**Calculated work function and mean nearest-neighbour distance of sheets that contain indium**

This table collects our PBEsol results for the work function and mean nearest-neighbour distance of 6 sheets that contain indium. We run all calculations in VASP.

```
crystal    work function (eV)  mean nearest-neighbour distance (Å)
InBiTeSe2               5.787                                2.832
InSbSe3                 5.420                                2.755
In4Te3S3                5.336                                2.654
InSbTe3                 5.109                                2.961
InSb                    4.314                                2.963
InC12                   3.573                                1.578
```

The work function ranges from 3.573 eV for InC12 to 5.787 eV for InBiTeSe2. In this table, work function and mean nearest-neighbour distance show no clear relation. We split the table into the 3 crystals that contain tellurium and the others. The mean work function is 5.411 eV for the first group and 4.436 eV for the second.